We calculated minimum direct gaps for 11 crystals that contain sulfur with PBE+D3 in ABINIT, and the results are collected in the table below. All structures used here come from an earlier relaxation with PBE+D3(BJ). Unlike the other columns, mean atomic mass follows from the chemical formula alone.

| crystal | structure | minimum direct gap (eV) | mean atomic mass (u) |
|---|---|---|---|
| In4TeSe2S | P3m1 | 0.256 | 97 |
| BiSbS3 | R3m | 0.375 | 85 |
| Ga4TeSe2S | P3m1 | 0.381 | 75 |
| GaInSeS | P-3m1 | 0.639 | 74 |
| Sn2Se3S | P3m1 | 0.918 | 84 |
| Ga3InSe2S2 | P3m1 | 0.923 | 68 |
| SnSeS | P3m1 | 1.166 | 77 |
| GaS | P6_3mc | 1.550 | 51 |
| SnS2 | CdI2 type | 1.654 | 61 |
| Cd3Bi2S2Cl8 | C2/m | 2.787 | 74 |
| Zn3Bi2S2Cl8 | C2/m | 2.806 | 64 |

Sorting by mean atomic mass mostly sorts by minimum direct gap in reverse: crystals with a higher mean atomic mass generally show a smaller minimum direct gap. SnSeS goes against this: its mean atomic mass is higher than that of GaInSeS (77 u against 74 u), yet its minimum direct gap is larger (1.166 eV against 0.639 eV). Ga4TeSe2S and Cd3Bi2S2Cl8 have nearly the same mean atomic mass (75 u and 74 u), but their values for minimum direct gap differ clearly: 0.381 eV against 2.787 eV. Of all the crystals listed, Zn3Bi2S2Cl8 has the largest minimum direct gap (2.806 eV) and In4TeSe2S the smallest (0.256 eV). For minimum direct gap, the mean is 0.714 eV across the 6 crystals that contain selenium and 1.834 eV across the others.